# Table of volume per atom and elastic constant C13 for crystals of space group I4mm that contain copper

I calculated the volume per atom and elastic constant C13 of 11 crystals of space group I4mm that contain copper with PET-OMat-S, using UPET 0.3.1, and put the results in the table below.

| crystal | volume per atom (Å³) | C13 (GPa) |
|---|---|---|
| InCuSn | 21.335 | 33.03 |
| BaAl3Cu | 22.196 | 42.60 |
| Cu2Au2SnSb | 18.904 | 77.20 |
| Al6CuIrMo | 17.334 | 88.78 |
| NiCu2AuSn2 | 16.894 | 91.71 |
| Al3NiCu | 13.495 | 99.06 |
| Al3CoCu | 13.331 | 100.49 |
| Al3CuPt | 14.540 | 106.13 |
| TiNbCu3 | 14.226 | 124.11 |
| AlCuPt | 13.822 | 145.89 |
| AlCuRu | 13.222 | 148.84 |

Of all the entries, BaAl3Cu comes out with the largest volume per atom (22.196 Å³), while the smallest volume per atom belongs to AlCuRu (13.222 Å³). The volume per atom and the elastic constant C13 run against each other fairly well: a larger volume per atom mostly means a lower elastic constant C13, with some exceptions. It doesn't hold for every pair. For Al3CuPt I get a volume per atom of 14.540 Å³ and an elastic constant C13 of 106.13 GPa, for Al3NiCu a volume per atom of 13.495 Å³ and an elastic constant C13 of 99.06 GPa, so Al3CuPt has the larger volume per atom but its elastic constant C13 is higher. I get a mean volume per atom of 19.044 Å³ for the 3 crystals that contain tin and 15.271 Å³ for all others.